## Results for crystals that contain carbon, mean nearest-neighbour distance and density of states near the Fermi level

Calculated mean nearest-neighbour distance and density of states near the Fermi level are given for 9 crystals that contain carbon. The calculations were done with PBE in GPAW 26.7.0. Unlike the other columns, the mean atomic mass is taken from the formula. No calculation is needed for it.

```
crystal            mean nearest-neighbour distance (Å)  DOS within 0.2 eV of the Fermi level (states/eV per atom)  mean atomic mass (u)
VWC (P3m1)                                        2.06                                                        0.5                    82
Ti2Ta2NbC5 (C2/m)                                 2.18                                                        0.3                    61
Li2Be2TeC (P4mm)                                  2.14                                                        0.2                    29
YB2C2 (P4/mbm)                                    1.76                                                        0.2                    27
HfSi2Ge2C (P3m1)                                  2.23                                                        0.4                    65
LaRh2B2C (I4/mmm)                                 1.96                                                        0.4                    63
Cr2CN (P-6m2)                                     2.02                                                        0.5                    33
HfTaC2 (P-3m1)                                    2.31                                                        0.3                    96
TiWC2 (P-6m2)                                     2.20                                                        0.7                    64
```

In most cases, a higher mean atomic mass goes with a larger mean nearest-neighbour distance. Exceptions may occur. Against this tendency, the mean nearest-neighbour distance of LaRh2B2C (1.96 Å) is smaller than that of Li2Be2TeC (2.14 Å), although LaRh2B2C has a higher mean atomic mass (63 u against 29 u).

The same kind of deviation is also seen when VWC is compared with Ti2Ta2NbC5. A higher mean atomic mass is computed for VWC (82 u against 61 u). Even so, a smaller mean nearest-neighbour distance is computed for VWC (2.06 Å) than for Ti2Ta2NbC5 (2.18 Å). The mean nearest-neighbour distance ranges from 1.76 Å for YB2C2 to 2.31 Å for HfTaC2.